The following table contains the surface energy, minimum direct gap and electron affinity of 7 films with (0001) faces. None of the values are measured. They were obtained from calculations with PBE+D3(BJ) in CP2K.

```
crystal       crystal structure    film  surface energy (J/m²)  minimum direct gap (eV)  electron affinity (eV)
Ge3N4(0001)              P6_3/m   6.2 Å                   2.11                      1.0                     5.2
Si3N4(0001)              P6_3/m   4.4 Å                   3.20                      1.5                     4.7
In2O3(0001)                R-3c   7.4 Å                   1.27                      1.5                     5.2
SnO2(0001)               P3_121  10.4 Å                   0.96                      1.6                     5.7
GeO2(0001)               P3_121   7.7 Å                   1.05                      2.7                     5.5
AlGaO3(0001)                R-3   8.8 Å                   1.35                      3.5                     3.1
SiO2(0001)               P3_221   5.5 Å                   2.40                      3.8                     4.8
```

In this set, SnO2(0001) stands at the top in electron affinity, with 5.7 eV, and AlGaO3(0001) at the bottom, with 3.1 eV. The surface energy and the electron affinity tend to move in opposite directions: most crystals with a higher surface energy have a smaller electron affinity. The comparison of SiO2(0001) with AlGaO3(0001) runs against this pattern. Although SiO2(0001) has a higher surface energy (2.40 J/m² versus 1.35 J/m²), its electron affinity of 4.8 eV is larger than that of AlGaO3(0001) (3.1 eV).